Using VASP with r2SCAN, the minimum direct gap and mean nearest-neighbour distance were calculated for 9 films that contain chlorine, and the results are gathered in the table.

<table>
<tr><th>crystal</th><th>crystal structure</th><th>film</th><th>minimum direct gap (eV)</th><th>mean nearest-neighbour distance (Å)</th></tr>
<tr><td>CsAgCl2(001)</td><td>Cmcm</td><td>8.3 Å</td><td>3.291</td><td>2.79</td></tr>
<tr><td>Na3BrCl2(110)</td><td>I4/mmm</td><td>8.6 Å</td><td>5.606</td><td>2.79</td></tr>
<tr><td>CsClO3(11-20)</td><td>R3m</td><td>9.5 Å</td><td>5.890</td><td>1.83</td></tr>
<tr><td>AgCl(001)</td><td>–</td><td>8 Å, Ag at the surface</td><td>3.095</td><td>2.72</td></tr>
<tr><td>LaCl3(0001)</td><td>P6_3/m</td><td>4.4 Å</td><td>5.267</td><td>2.80</td></tr>
<tr><td>CsCl(001)</td><td>rock salt</td><td>14.2 Å</td><td>5.356</td><td>3.47</td></tr>
<tr><td>CuCl(110)</td><td>zinc blende</td><td>9.4 Å</td><td>1.462</td><td>2.26</td></tr>
<tr><td>TlCl(001)</td><td>rock salt</td><td>9.5 Å</td><td>3.109</td><td>3.14</td></tr>
<tr><td>CaCl2(010)</td><td>Pnnm</td><td>19.2 Å</td><td>5.946</td><td>2.72</td></tr>
</table>

No obvious connection between the mean nearest-neighbour distance and the minimum direct gap emerges from these values. Compare CsAgCl2(001) (mean nearest-neighbour distance 2.79 Å, minimum direct gap 3.291 eV) with LaCl3(0001) (mean nearest-neighbour distance 2.80 Å, minimum direct gap 5.267 eV): nearly equal in mean nearest-neighbour distance, yet clearly apart in minimum direct gap. Among these crystals, CaCl2(010) has the largest minimum direct gap at 5.946 eV, while CuCl(110) has the smallest at 1.462 eV.